The table gives densities of states near the Fermi level for 8 crystals that contain gallium, calculated with LDA in FLEUR. Geometries come from an earlier relaxation with r2SCAN. The column of mean atomic mass needs no calculation, only the formula.

```json
[
  {"crystal": "GaNi4Ge3", "structure": "Im-3m", "mean atomic mass (u)": 65, "DOS within 0.2 eV of the Fermi level (states/eV per atom)": 0.43},
  {"crystal": "BaGa2H2", "structure": "P-3m1", "mean atomic mass (u)": 56, "DOS within 0.2 eV of the Fermi level (states/eV per atom)": 0.06},
  {"crystal": "GaInSb2", "structure": "C222", "mean atomic mass (u)": 107, "DOS within 0.2 eV of the Fermi level (states/eV per atom)": 0.40},
  {"crystal": "GaAu", "structure": "Cmmm", "mean atomic mass (u)": 133, "DOS within 0.2 eV of the Fermi level (states/eV per atom)": 0.30},
  {"crystal": "LiGa2Ir", "structure": "Heusler", "mean atomic mass (u)": 85, "DOS within 0.2 eV of the Fermi level (states/eV per atom)": 0.40},
  {"crystal": "GaMo2C", "structure": "P6_3/mmc", "mean atomic mass (u)": 68, "DOS within 0.2 eV of the Fermi level (states/eV per atom)": 0.58},
  {"crystal": "GaInAsN", "structure": "R3m", "mean atomic mass (u)": 68, "DOS within 0.2 eV of the Fermi level (states/eV per atom)": 0.10},
  {"crystal": "GaIn2Bi2P", "structure": "I-4m2", "mean atomic mass (u)": 125, "DOS within 0.2 eV of the Fermi level (states/eV per atom)": 0.10}
]
```

The density of states near the Fermi level ranges from 0.06 states/eV per atom for BaGa2H2 to 0.58 states/eV per atom for GaMo2C. There is no clear relation between the mean atomic mass and the density of states near the Fermi level in this table.